Copper-doped crystals that contain nitrogen: calculated change in volume per atom and distance to the site's neighbours

Using MACE-MPA-0 within MACE, we calculated the change in volume per atom and distance to the site's neighbours of 11 copper-doped crystals that contain nitrogen. The results are collected in the table.

```
crystal	crystal structure	defect	change in volume (%)	mean distance to neighbours (Å)
MgMnMo2N4	P-3m1	Cu-doped, cell of 32 atoms	-0.350	2.2309
Ca2ZnN2	I4/mmm	Cu-doped, cell of 25 atoms	-0.265	1.8470
Mg2InSbN4	Pmn2_1	Cu-doped, cell of 32 atoms	-0.093	2.1401
MoN	P6_3mc	Cu-doped, cell of 32 atoms	0.389	2.2249
BN	wurtzite	Cu-doped, cell of 48 atoms	4.523	1.8411
ZnSiN2	P3m1	Cu-doped, cell of 36 atoms	-0.965	1.9938
Li3FeN2	Ibam	Cu-doped, cell of 24 atoms	0.558	2.2961
Mg4ZrN4	P-43m	Cu-doped, cell of 36 atoms	-0.303	2.1966
Hf3N4	I-43d	Cu-doped, cell of 28 atoms	-0.041	2.3772
MgSiN2	P3m1	Cu-doped, cell of 36 atoms	-1.215	1.9709
Ge3N4	P6_3/m	Cu-doped, cell of 42 atoms	1.139	1.9229
```

The distance to the site's neighbours ranges from 1.8411 Å for Cu-doped BN to 2.3772 Å for Cu-doped Hf3N4. A comparison of the distance to the site's neighbours with the change in volume per atom yields no discernible pattern across this set.